The Young's modulus and density given here for 6 crystals of space group Pmmm that contain gallium are calculated values (PET-OMAD-S, UPET 0.3.1).

```
crystal	Young's modulus (GPa)	density (g/cm³)
GaIn3Te4	48.21	6.9
GaCdCu	79.59	7.7
ZnGaCu	90.55	7.1
AlGaCu	94.47	5.6
Ti2AlGa	156.33	5.2
GaCdPd10As2	157.81	10.7
```

With 10.7 g/cm³, the density of GaCdPd10As2 is the highest in the set. With 5.2 g/cm³, that of Ti2AlGa is the lowest. Within this table, the Young's modulus cannot be inferred from the density. The two show no clear trend.